# Crystals that contain hafnium and their calculated band gaps

For 15 crystals that contain hafnium, the band gaps were computed at the r2SCAN+D3(BJ)-ATM level with the unnamed code. The results are collected in the table. Prior to these calculations, all structures were relaxed using PBE+D3(BJ). The mean atomic mass is not a result of the calculations but follows directly from the formula.

```json
[
  {"crystal": "HfPt2Te6 (C2/m)", "band gap (eV)": 0.0, "mean atomic mass (u)": 148.25},
  {"crystal": "SrHfTe6 (Amm2)", "band gap (eV)": 0.0, "mean atomic mass (u)": 128.96},
  {"crystal": "HfTeSe (C2/m)", "band gap (eV)": 0.0, "mean atomic mass (u)": 128.35},
  {"crystal": "HfPt2Se6 (C2/m)", "band gap (eV)": 0.4, "mean atomic mass (u)": 115.83},
  {"crystal": "ZrHfTe2Se2 (C2/m)", "band gap (eV)": 0.0, "mean atomic mass (u)": 113.81},
  {"crystal": "ZrHfTe2Se2 (Cm)", "band gap (eV)": 0.0, "mean atomic mass (u)": 113.81},
  {"crystal": "Hf2Te3S3 (Pm)", "band gap (eV)": 0.0, "mean atomic mass (u)": 104.50},
  {"crystal": "HfSnSe4 (P3m1)", "band gap (eV)": 0.7, "mean atomic mass (u)": 102.18},
  {"crystal": "HfSnSe4 (P-3m1)", "band gap (eV)": 0.6, "mean atomic mass (u)": 102.18},
  {"crystal": "Hf2Sn2Se7S (Cm)", "band gap (eV)": 0.8, "mean atomic mass (u)": 98.27},
  {"crystal": "Hf4PtSe2S8 (Cm)", "band gap (eV)": 1.0, "mean atomic mass (u)": 88.23},
  {"crystal": "HfSnSe2S2 (Cm)", "band gap (eV)": 0.9, "mean atomic mass (u)": 86.54},
  {"crystal": "Hf2Sn2Se3S5 (Cm)", "band gap (eV)": 1.1, "mean atomic mass (u)": 82.63},
  {"crystal": "HfSnS4 (P3m1)", "band gap (eV)": 1.4, "mean atomic mass (u)": 70.91},
  {"crystal": "HfVS4 (P2/m)", "band gap (eV)": 0.0, "mean atomic mass (u)": 59.61}
]
```

The mean atomic mass is mostly lower where the band gap is larger. This tendency is not followed by HfSnSe4 (P3m1) and HfVS4. Although HfSnSe4 (P3m1) has the larger band gap (0.7 eV against 0.0 eV), its mean atomic mass is higher (102.18 u against 59.61 u). The 6 crystals that contain tellurium have a mean band gap of 0.0 eV, the others one of 0.8 eV. Whether each of these crystals can actually be made is not shown by such calculations, and some are known only on paper.